# Films that contain sodium compared by band gap, electron affinity and ionisation energy

The values below are calculated with LDA in GPAW and cover the band gap, electron affinity and ionisation energy of 8 films that contain sodium.

```
crystal         crystal structure                     film  band gap (eV)  electron affinity (eV)  ionisation energy (eV)
NaBiF4(11-20)                R-3m                    6.0 Å            3.7                   2.597                     6.3
Na2BrCl(11-20)               R-3m                   11.9 Å            3.9                   2.338                     6.2
NaCNO(11-20)                  R3m                    5.2 Å            4.4                   1.783                     6.2
Na2S(110)            antifluorite                   15.8 Å            2.2                   2.605                     4.8
KNa2AgH4(110)                   –  10 Å, Ag at the surface            1.0                   3.349                     4.3
KNaH2(110)                 P4/mmm                    7.7 Å            2.4                   1.460                     3.9
NaLaO2(11-20)                R-3m                    5.4 Å            1.8                   1.816                     3.6
Na3Bi(0001)              P6_3/mmc                    4.8 Å            0.2                   2.721                     3.0
```

The data show a broad trend in which the band gap is larger where the ionisation energy is higher. The tendency does not hold for NaBiF4(11-20) and NaCNO(11-20). With an ionisation energy of 6.3 eV, NaBiF4(11-20) exceeds NaCNO(11-20) (6.2 eV) in this respect, but its band gap of 3.7 eV is smaller than that of NaCNO(11-20), which is 4.4 eV. NaCNO(11-20) has the largest band gap in the table (4.4 eV), and Na3Bi(0001) has the smallest band gap (0.2 eV).